# Table of calculated density of states near the Fermi level, density and volume per atom: crystals of two elements

This memo collects calculated density of states near the Fermi level, density and volume per atom for 19 crystals of two elements. The calculations were run with rVV10 in Quantum ESPRESSO 7.5.

| crystal | structure | DOS within 0.2 eV of the Fermi level (states/eV per atom) | density (g/cm³) | volume per atom (Å³) |
|---|---|---|---|---|
| PbSe | NiAs type | 0.0 | 7.858 | 30.24 |
| MoTe2 | CdI2 type | 0.5 | 7.267 | 26.75 |
| Hf3Te2 | I4/mmm | 0.5 | 10.316 | 25.46 |
| Au2Bi | cubic Laves | 0.2 | 14.823 | 22.51 |
| Hf2Cd | I4/mmm | 0.7 | 11.750 | 22.11 |
| Zr3Al | Pm-3n | 1.1 | 5.817 | 21.46 |
| ZrAg | CsCl type | 1.6 | 8.001 | 20.66 |
| Ta3Al | Pm-3n | 1.4 | 13.307 | 17.78 |
| Al3Pt2 | P-3m1 | 0.2 | 9.426 | 16.60 |
| ZnAu | CsCl type | 0.3 | 13.173 | 16.54 |
| ZnAg | CsCl type | 0.3 | 8.736 | 16.46 |
| VPt | Pmma | 1.1 | 14.046 | 14.54 |
| AlRu | CsCl type | 0.8 | 7.693 | 13.82 |
| AuO2 | Cmcm | 0.8 | 9.380 | 13.51 |
| MoN | wurtzite | 0.7 | 7.512 | 12.15 |
| Ge2C3 | R3m | 0.2 | 5.165 | 11.66 |
| WO2 | rutile | 0.3 | 10.387 | 11.50 |
| TaC | rock salt | 0.3 | 14.074 | 11.38 |
| NbN | rock salt | 0.5 | 8.015 | 11.08 |

The volume per atom ranges from 11.08 Å³ for NbN to 30.24 Å³ for PbSe. There is no clear connection between the volume per atom and the density of these crystals.

Density is the mean atomic mass divided by the volume per atom. With the mass in u and the volume in Å³, multiplying the ratio by 1.6605 gives the density in g/cm³. Although ZnAu and ZnAg share almost the same volume per atom (16.54 Å³ against 16.46 Å³), the density of ZnAu is 13.173 g/cm³ and that of ZnAg is 8.736 g/cm³.